**Calculated defect formation energy, maximum shift of a host atom and outward shift of the neighbours of point defects in crystals that contain antimony**

This table covers 18 point defects in crystals that contain antimony. Its columns give the defect formation energy, maximum shift of a host atom and outward shift of the neighbours, computed with MACE-MPA-0+D3(BJ) using MACE 0.3.16.

| crystal | crystal structure | defect | defect formation energy (eV) | max. shift of a host atom (Å) | mean outward shift of neighbours (Å) |
|---|---|---|---|---|---|
| In3SbAs2 | P3m1 | In-on-Sb antisite, cell of 24 atoms | 0.961 | 0.10 | -0.04 |
| Al3In2Sb3As2 | Cm | As-on-In antisite (next to 4 Sb), cell of 30 atoms | 0.877 | 0.17 | -0.06 |
| BiSbTeSe2 | R3m | Bi-on-Sb antisite, cell of 35 atoms | -0.324 | 0.11 | 0.06 |
| AlGa2Sb3 | P3m1 | Al-on-Sb antisite (next to 3 Al and 1 Ga), cell of 24 atoms | 1.618 | 0.12 | -0.09 |
| Al5InSb6 | C222 | Al vacancy (site 2 of 3), cell of 23 atoms | 1.497 | 0.33 | -0.29 |
| AlGa3Sb4 | Amm2 | Al vacancy, cell of 31 atoms | 1.365 | 0.32 | -0.31 |
| Al3Ga3SbAs5 | P3m1 | Ga-on-Al antisite (site 1 of 3), cell of 36 atoms | 0.230 | 0.02 | 0.01 |
| Sb2TeSe2 | R3m | Sb-on-Se antisite (6-fold site), +3% biaxial strain in the (0001) plane, cell of 35 atoms | 1.018 | 0.10 | 0.05 |
| Bi2Sb2Te3Se3 | – | Te vacancy (next to 3 Sb), sheet, cell of 19 atoms | 0.986 | 0.23 | -0.08 |
| BiSb3Te5Se | Cm | Sb vacancy (site 3 of 3), cell of 29 atoms | 1.236 | 0.19 | -0.09 |
| SbOF | Pnma | O vacancy, cell of 23 atoms | 4.171 | 0.43 | -0.03 |
| BiSbTe2Se | R3m | Bi-on-Sb antisite, +2.4% biaxial strain in the (0001) plane, cell of 35 atoms | -0.338 | 0.07 | 0.04 |
| BiSbTe3 | R-3m | Te-on-Sb antisite, cell of 30 atoms | 0.625 | 0.06 | 0.02 |
| InSbTeSe2 | R3m | Te vacancy, cell of 34 atoms | 0.801 | 0.22 | 0.21 |
| AgSbBr4 | P2/m | Ag vacancy, cell of 23 atoms | 0.266 | 0.10 | 0.03 |
| AlIn3SbP3 | R3m | P-on-Al antisite, cell of 32 atoms | 2.335 | 0.26 | 0.00 |
| AlInSbP | R3m | P vacancy, cell of 27 atoms | 1.968 | 0.57 | -0.45 |
| Mg6BiSbAs2 | C2 | Sb-on-As antisite (site 1 of 2), cell of 30 atoms | 0.741 | 0.33 | 0.11 |

In the table, the O vacancy in SbOF has the highest defect formation energy. That value is 4.171 eV. At the other end sits the Bi-on-Sb antisite in BiSbTe2Se, with -0.338 eV. Put the defect formation energy next to the maximum shift of a host atom. Where the defect formation energy is higher, the maximum shift of a host atom is mostly larger as well.

Not every pair follows this. For the Al-on-Sb antisite in AlGa2Sb3, the defect formation energy is 1.618 eV, above the 0.741 eV of the Sb-on-As antisite in Mg6BiSbAs2. But the maximum shift of a host atom of the Al-on-Sb antisite in AlGa2Sb3 is 0.12 Å, which is smaller than the 0.33 Å of the Sb-on-As antisite in Mg6BiSbAs2. The Sb-on-Se antisite in Sb2TeSe2 and the Te vacancy in InSbTeSe2 are another case. Compare the defect formation energy first: 1.018 eV for the Sb-on-Se antisite in Sb2TeSe2 and 0.801 eV for the Te vacancy in InSbTeSe2. So the Sb-on-Se antisite in Sb2TeSe2 has the higher defect formation energy. Now the maximum shift of a host atom: 0.10 Å for the Sb-on-Se antisite in Sb2TeSe2 and 0.22 Å for the Te vacancy in InSbTeSe2. So the maximum shift of a host atom of the Sb-on-Se antisite in Sb2TeSe2 is smaller, which goes against the tendency. Now split the table. 6 crystals contain bismuth. Their mean defect formation energy is 0.488 eV. The others average 1.426 eV.